Crystals of space group I-4 that contain sulfur, calculated maximum zone-centre phonon frequency without LO shift, elastic constant C12 and transverse speed of sound

The table lists maximum zone-centre phonon frequency without LO shift, elastic constant C12 and transverse speed of sound for 11 crystals of space group I-4 that contain sulfur, calculated with PBEsol in the unnamed plane-wave code.

| crystal | max. phonon at Γ, no LO shift (cm⁻¹) | C12 (GPa) | transverse speed of sound (km/s) |
|---|---|---|---|
| GaAuSnS4 | 345.70 | 22.8 | 1.71 |
| BeAg2SnS4 | 520.46 | 63.8 | 2.13 |
| Li2BeSnS4 | 530.42 | 29.7 | 2.74 |
| Na2GaInS4 | 352.51 | 28.5 | 1.85 |
| GaInAg2S4 | 336.22 | 60.7 | 1.96 |
| BeSO4 | 1113.58 | -21.7 | 3.68 |
| Li2InBS4 | 632.13 | 30.0 | 2.78 |
| LiAl2AgS4 | 435.67 | 46.5 | 2.68 |
| Na2BeSnS4 | 536.82 | 28.5 | 2.08 |
| NaCdAgSiS4 | 512.90 | 47.3 | 2.02 |
| AlAgSiS4 | 517.53 | 22.6 | 2.47 |

Where the maximum zone-centre phonon frequency without LO shift is higher, the transverse speed of sound is mostly higher as well. Na2BeSnS4 is an exception: its maximum zone-centre phonon frequency without LO shift is higher than that of LiAl2AgS4 (536.82 cm⁻¹ against 435.67 cm⁻¹), yet its transverse speed of sound is lower (2.08 km/s against 2.68 km/s).